Listed below are the ionisation energy, band gap, surface energy and electron affinity of 8 films that contain sodium. The numbers come from calculations with PBEsol as the method and VASP 6.6.1 as the code.

| crystal | crystal structure | film | ionisation energy (eV) | band gap (eV) | surface energy (J/m²) | electron affinity (eV) |
|---|---|---|---|---|---|---|
| NaTaO3(11-20) | R3c | 11.0 Å | 6.54 | 3.00 | 1.180 | 3.542 |
| NaInSe2(11-20) | R-3m | 6.0 Å | 4.70 | 0.95 | 0.485 | 3.749 |
| NaBiS2(11-20) | R-3m | 8.1 Å | 4.79 | 1.80 | 0.454 | 2.990 |
| NaCuSe(100) | P4/nmm | 8.1 Å | 3.41 | 0.24 | 0.432 | 3.163 |
| NaS(10-10) | P-62m | 4.4 Å | 3.41 | 1.06 | 0.431 | 2.347 |
| NaBS2(010) | P2_1/c | 8.2 Å | 5.14 | 2.14 | 0.422 | 2.994 |
| Na3LiS4(11-20) | P-6m2 | 6.5 Å | 4.17 | 1.20 | 0.388 | 2.970 |
| NaCl(110) | rock salt | 4.0 Å | 6.49 | 4.53 | 0.309 | 1.959 |

Of all crystals in the table, NaInSe2(11-20) has the largest electron affinity, at 3.749 eV, and NaCl(110) the smallest, at 1.959 eV. As a rule, where the surface energy is higher, the electron affinity is larger too. Compare NaTaO3(11-20) with NaInSe2(11-20): although NaTaO3(11-20) has the higher surface energy, 1.180 J/m² as opposed to 0.485 J/m², its electron affinity (3.542 eV) is smaller than that of NaInSe2(11-20) (3.749 eV). NaCuSe(100) and NaS(10-10) have nearly the same surface energy, 0.432 J/m² and 0.431 J/m², but clearly different electron affinity: 3.163 eV against 2.347 eV.